Here are 9 films that contain oxygen. Their ionisation energy and band gap were calculated with PBEsol in GPAW 26.7.0 with local orbitals.

\begin{tabular}{lrrrr}
\hline
crystal & crystal structure & film & ionisation energy (eV) & band gap (eV) \\
\hline
AlInCu2O4(010) & C2/m & 6.1 Å & 4.73 & 0.5 \\
ZnO(100) & P4\_2/mnm & 5.5 Å & 5.53 & 1.4 \\
HfO2(100) & P4\_2/nmc & 10.7 Å & 5.87 & 3.6 \\
ZrGeO4(100) & C2/m & 5.6 Å & 6.51 & 3.3 \\
ZrHfO4(100) & I-4m2 & 6.0 Å & 6.58 & 3.4 \\
ZrO2(001) & Pnma & 6.5 Å & 6.85 & 3.4 \\
In2O3(0001) & R-3c & 7.3 Å & 6.94 & 1.6 \\
Zn2GeSn2O8(100) & C2/m & 15.6 Å & 7.42 & 1.8 \\
ZrTiO4(100) & C2/m & 12.1 Å & 7.43 & 3.0 \\
\hline
\end{tabular}

In this set, the ionisation energy shows no clear trend with the band gap. The 4 crystals that contain zirconium have a mean band gap of 3.3 eV, the others 1.8 eV.